Crystals of three elements: minimum direct gaps

The table lists the minimum direct gaps of 9 crystals of three elements, calculated with LDA in PySCF. A relaxation with r2SCAN+D3(BJ) provides the crystal structures used here. The mean atomic mass does not come from the calculations. It follows from the formula.

\begin{tabular}{lrrr}
\hline
crystal & structure & minimum direct gap (eV) & mean atomic mass (u) \\
\hline
BiSbTe3 & R3m & 0.2 & 142.71 \\
Zr3Se4S2 & P-3m1 & 0.6 & 72.63 \\
SnSeS & P6\_3mc & 1.0 & 76.58 \\
Sn2SeS3 & Cm & 1.1 & 68.76 \\
W2Se3S & Pmn2\_1 & 1.2 & 106.11 \\
Mo4Se5S3 & Cm & 1.4 & 72.90 \\
WMoS4 & Cm & 1.7 & 68.01 \\
GaH2N & P3m1 & 3.3 & 21.44 \\
AlH2N & P3m1 & 4.9 & 10.75 \\
\hline
\end{tabular}

Crystals with a higher mean atomic mass mostly have a smaller minimum direct gap. W2Se3S and Zr3Se4S2 go against this tendency: W2Se3S has the higher mean atomic mass (106.11 u against 72.63 u), yet its minimum direct gap is larger (1.2 eV against 0.6 eV). Crystals that contain sulfur (6 of them) reach a mean minimum direct gap of 1.2 eV, against 2.8 eV for the rest.